# Data set of basal-plane product of resistivity and mean free path and maximum zone-centre phonon frequency without LO shift for crystals of three elements

This data set lists the basal-plane product of resistivity and mean free path and maximum zone-centre phonon frequency without LO shift of 12 crystals of three elements, all calculated with PBE in VASP.

```json
[
  {"crystal": "LaIrPb3", "structure": "I4mm", "basal-plane product of resistivity and mean free path (×10⁻¹⁶ Ω m²)": 34.1, "max. phonon at Γ, no LO shift (cm⁻¹)": 167.1},
  {"crystal": "ZrWGe", "structure": "P3m1", "basal-plane product of resistivity and mean free path (×10⁻¹⁶ Ω m²)": 15.3, "max. phonon at Γ, no LO shift (cm⁻¹)": 265.7},
  {"crystal": "Co2IrRu", "structure": "P4/mmm", "basal-plane product of resistivity and mean free path (×10⁻¹⁶ Ω m²)": 4.6, "max. phonon at Γ, no LO shift (cm⁻¹)": 215.1},
  {"crystal": "HfMo2Si2", "structure": "I4/mmm", "basal-plane product of resistivity and mean free path (×10⁻¹⁶ Ω m²)": 7.7, "max. phonon at Γ, no LO shift (cm⁻¹)": 520.5},
  {"crystal": "TaNb2Ru3", "structure": "P4/mmm", "basal-plane product of resistivity and mean free path (×10⁻¹⁶ Ω m²)": 7.7, "max. phonon at Γ, no LO shift (cm⁻¹)": 206.0},
  {"crystal": "Al2CoIr", "structure": "P4/mmm", "basal-plane product of resistivity and mean free path (×10⁻¹⁶ Ω m²)": 17.1, "max. phonon at Γ, no LO shift (cm⁻¹)": 432.6},
  {"crystal": "Al3NiRu", "structure": "I4mm", "basal-plane product of resistivity and mean free path (×10⁻¹⁶ Ω m²)": 12.7, "max. phonon at Γ, no LO shift (cm⁻¹)": 411.5},
  {"crystal": "BaZn2B2", "structure": "I4/mmm", "basal-plane product of resistivity and mean free path (×10⁻¹⁶ Ω m²)": 10.9, "max. phonon at Γ, no LO shift (cm⁻¹)": 422.1},
  {"crystal": "PdSiGe", "structure": "P4/nmm", "basal-plane product of resistivity and mean free path (×10⁻¹⁶ Ω m²)": 8.4, "max. phonon at Γ, no LO shift (cm⁻¹)": 389.4},
  {"crystal": "YPd2Si2", "structure": "I4/mmm", "basal-plane product of resistivity and mean free path (×10⁻¹⁶ Ω m²)": 15.1, "max. phonon at Γ, no LO shift (cm⁻¹)": 438.4},
  {"crystal": "Co2NiCu", "structure": "I4/mmm", "basal-plane product of resistivity and mean free path (×10⁻¹⁶ Ω m²)": 6.5, "max. phonon at Γ, no LO shift (cm⁻¹)": 263.4},
  {"crystal": "ZrMoN2", "structure": "P-6m2", "basal-plane product of resistivity and mean free path (×10⁻¹⁶ Ω m²)": 13.0, "max. phonon at Γ, no LO shift (cm⁻¹)": 596.5}
]
```

There is no clear connection between the maximum zone-centre phonon frequency without LO shift and the basal-plane product of resistivity and mean free path among these crystals. The 3 crystals that contain iridium have a mean basal-plane product of resistivity and mean free path of 18.6 ×10⁻¹⁶ Ω m², and the others one of 10.8 ×10⁻¹⁶ Ω m².